This table summarizes density of states near the Fermi level, Fermi velocity, net spin moment per atom and degree of spin polarisation near the Fermi level of 7 crystals of two elements, as computed at the PW91 level with FLEUR. The structures used here come from relaxations with LDA.

```
crystal           DOS within 0.2 eV of the Fermi level (states/eV per atom)  mean Fermi velocity (×10⁵ m/s)  net moment per atom (μB)  degree of spin polarisation (%)
FePt (P4/mmm)                                                           0.6                             5.3                     1.575                               29
MnGa (P4/mmm)                                                           0.5                             5.2                     1.169                               27
CoRh (R-3m)                                                             1.5                             3.7                     0.949                                7
CoRh (Cmmm)                                                             1.5                             3.4                     1.164                               41
CoRh (CsCl type)                                                        1.6                             3.1                     1.422                               41
NiPt2 (fluorite)                                                        1.4                             2.3                     0.472                               25
VO2 (fluorite)                                                          0.6                             1.5                     0.333                              100
```

The data show a tendency for net spin moment per atom to be larger where Fermi velocity is higher. Compared with CoRh (CsCl type), CoRh (R-3m) has a higher Fermi velocity (3.7 ×10⁵ m/s versus 3.1 ×10⁵ m/s) and yet a smaller net spin moment per atom (0.949 μB versus 1.422 μB). Net spin moments per atom range from 0.333 μB for VO2 to 1.575 μB for FePt.